Survey of density and band gap in crystals that contain bromine

This table brings together the density and band gap of 10 crystals that contain bromine. The numbers come from calculations with PBE in GPAW.

```json
[
  {"crystal": "ZrBrCl", "structure": "P4/nmm", "density (g/cm³)": 5.0, "band gap (eV)": 0.00},
  {"crystal": "Cs2GaAgBr6", "structure": "Fm-3m", "density (g/cm³)": 4.6, "band gap (eV)": 0.00},
  {"crystal": "VBrO2", "structure": "P4/mmm", "density (g/cm³)": 3.9, "band gap (eV)": 0.00},
  {"crystal": "Cs2InCuBr6", "structure": "Fm-3m", "density (g/cm³)": 4.7, "band gap (eV)": 0.00},
  {"crystal": "NaSnBr2F", "structure": "P4/mmm", "density (g/cm³)": 3.3, "band gap (eV)": 0.41},
  {"crystal": "LiCrAsBr", "structure": "P3m1", "density (g/cm³)": 4.5, "band gap (eV)": 0.49},
  {"crystal": "Cs2SnI3Br3", "structure": "Fmm2", "density (g/cm³)": 4.2, "band gap (eV)": 0.58},
  {"crystal": "KPbBr3", "structure": "cubic perovskite", "density (g/cm³)": 3.8, "band gap (eV)": 1.69},
  {"crystal": "CsRbSnBrCl5", "structure": "Imm2", "density (g/cm³)": 3.3, "band gap (eV)": 2.23},
  {"crystal": "Na3BrCl2", "structure": "I4/mmm", "density (g/cm³)": 2.5, "band gap (eV)": 4.57}
]
```

As a rule, though not without exceptions, a crystal with a higher density in this table has a smaller band gap. Compare LiCrAsBr with VBrO2: the density is higher for LiCrAsBr (4.5 g/cm³ against 3.9 g/cm³), while the band gap is larger (0.49 eV against 0.00 eV). For the 3 entries that contain chlorine, the mean band gap comes to 2.27 eV, while the remaining crystals average 0.45 eV.

With PBE, calculated band gaps tend to come out smaller than measured values. These results don't show which of the crystals can be made in practice, and a few of them exist only on paper.